**Calculated minimum direct gaps of crystals of 5 elements**

The following 12 crystals of 5 elements were calculated with B3LYP in VASP, and the table gives their minimum direct gaps. The input structures were relaxed with r2SCAN prior to this work. Mean atomic masses in the table are derived from the formulae, not from the calculations.

```
crystal         structure  minimum direct gap (eV)  mean atomic mass (u)
ScTaSiGeO8          I-4m2                      6.1                 37.88
Y2Sc2AlInN6          P2/m                      2.4                 41.13
ZnCu2GeTe2Se2          P1                      1.1                 84.78
Li2ZnGeTe2Se2          P1                      2.7                 70.63
ZnAu2GeTe2Se2          P1                      2.3                118.14
ZnAg2GeTe2Se2          P1                      1.3                 95.86
BaSrZrTiO6          F-43m                      4.2                 46.00
LaTiAlGeO6          F-43m                      4.4                 38.24
Mg3Sc2Al3InO12         Cm                      5.9                 26.22
BaLaTiAlO6          F-43m                      4.7                 44.71
Mg2ZnCd2HgTe6          C2                      2.0                108.75
LaTiAlPbO6          F-43m                      4.4                 51.70
```

At the upper end of the minimum direct gap range is ScTaSiGeO8 with 6.1 eV. At the lower end is ZnCu2GeTe2Se2 with 1.1 eV. There is a tendency for the mean atomic mass to be lower in crystals whose minimum direct gap is larger, with some exceptions. ZnAu2GeTe2Se2 and ZnCu2GeTe2Se2 do not follow this tendency. ZnAu2GeTe2Se2 has the larger minimum direct gap (2.3 eV against 1.1 eV), but its mean atomic mass (118.14 u) is higher than that of ZnCu2GeTe2Se2 (84.78 u). In the series ZnCu2GeTe2Se2 1.1 eV, ZnAg2GeTe2Se2 1.3 eV, ZnAu2GeTe2Se2 2.3 eV, where one element is replaced by the next heavier member of its group, the minimum direct gap rises monotonically. A mean minimum direct gap of 5.0 eV is found for the 6 crystals that contain oxygen, and one of 2.0 eV for the rest.